# Results for crystals of space group Pmm2: maximum zone-centre phonon frequency without LO shift, minimum optical phonon frequency and bulk modulus

For 9 crystals of space group Pmm2, the maximum zone-centre phonon frequency without LO shift, minimum optical phonon frequency and bulk modulus were calculated in UPET 0.3.1 with PET-OMAD-S, and the table collects the results. The mean atomic mass was not a calculated result but followed from the formula.

| crystal | mean atomic mass (u) | max. phonon at Γ, no LO shift (cm⁻¹) | min. optical phonon at Γ (cm⁻¹) | bulk modulus (GPa) |
|---|---|---|---|---|
| Si5Sn3 | 62.1 | 439.11 | 46.22 | 64 |
| ZrTaSiGe | 93.2 | 369.67 | 54.01 | 139 |
| AlGa3Sb2As2 | 78.7 | 345.69 | 53.02 | 55 |
| Ga3BSbP3 | 54.3 | 576.48 | 63.69 | 84 |
| ZrNb3Si4 | 60.3 | 431.00 | 69.02 | 151 |
| SrCaAsI | 82.4 | 241.65 | 35.23 | 21 |
| Cd8Te6SeS | 111.0 | 258.89 | 19.58 | 43 |
| AlGaIn2Sb4 | 101.7 | 295.90 | 42.48 | 44 |
| TaNbSiGe | 93.6 | 412.33 | 76.26 | 167 |

A higher minimum optical phonon frequency tended to go with a higher bulk modulus. This did not hold for AlGa3Sb2As2 and Si5Sn3. AlGa3Sb2As2 had a higher minimum optical phonon frequency (53.02 cm⁻¹, against 46.22 cm⁻¹ for Si5Sn3), and yet its bulk modulus was lower: 55 GPa against 64 GPa. The mean bulk modulus was 130 GPa for the 4 crystals that contain silicon, against 49 GPa for the rest. A close match in minimum optical phonon frequency between ZrTaSiGe and AlGa3Sb2As2, 54.01 cm⁻¹ and 53.02 cm⁻¹, did not carry over to the bulk modulus, which was 139 GPa and 55 GPa. The bulk modulus ranged from 21 GPa for SrCaAsI to 167 GPa for TaNbSiGe.